Surface energy and mean nearest-neighbour distance of films that contain lithium

This table holds surface energy and mean nearest-neighbour distance for 15 films that contain lithium, each obtained from rigid-ion Morse calculations run in LAMMPS.

| crystal | crystal structure | film | surface energy (J/m²) | mean nearest-neighbour distance (Å) |
|---|---|---|---|---|
| Li2GeO3(110) | Cmc2_1 | 9.5 Å | 0.86 | 1.7762 |
| CaLi2SiO4(100) | I-42m | 12.6 Å | 1.25 | 1.7880 |
| Li2TiO3(010) | Immm | 7.9 Å | 1.23 | 1.9398 |
| Li4SiGeO6(010) | Cm | 9.5 Å | 0.77 | 1.7357 |
| Li2SiO3(110) | Cmc2_1 | 4.6 Å | 1.79 | 1.6528 |
| Li5AlO4(010) | Pmmn | 6.4 Å | 1.02 | 1.8265 |
| Li2MgZrO4(100) | I-4m2 | 8.4 Å | 1.35 | 2.0607 |
| Li2SnO3(100) | Cmc2_1 | 10.1 Å | 0.70 | 1.9156 |
| Li2MnO2(0001) | P-3m1 | 15.7 Å | 0.69 | 2.0334 |
| LiAlO2(001) | P4_12_12 | 7.8 Å | 2.01 | 1.7400 |
| Li2O(111) | antifluorite | 16.0 Å | 0.65 | 1.9976 |
| LiCuO(110) | I4/mmm | 12.0 Å | 0.32 | 1.8956 |
| LiFeO2(001) | I4_1/amd | 6.3 Å | 2.21 | 1.9977 |
| Li2TiCoO4(010) | C2/m | 7.4 Å | 1.69 | 1.9253 |
| Li2ZrO3(010) | C2/c | 9.1 Å | 3.01 | 2.0149 |

Li2MgZrO4(100) has the largest mean nearest-neighbour distance in the table, 2.0607 Å, and Li2SiO3(110) the smallest, 1.6528 Å. Sorting by surface energy gives no recognizable pattern in mean nearest-neighbour distance.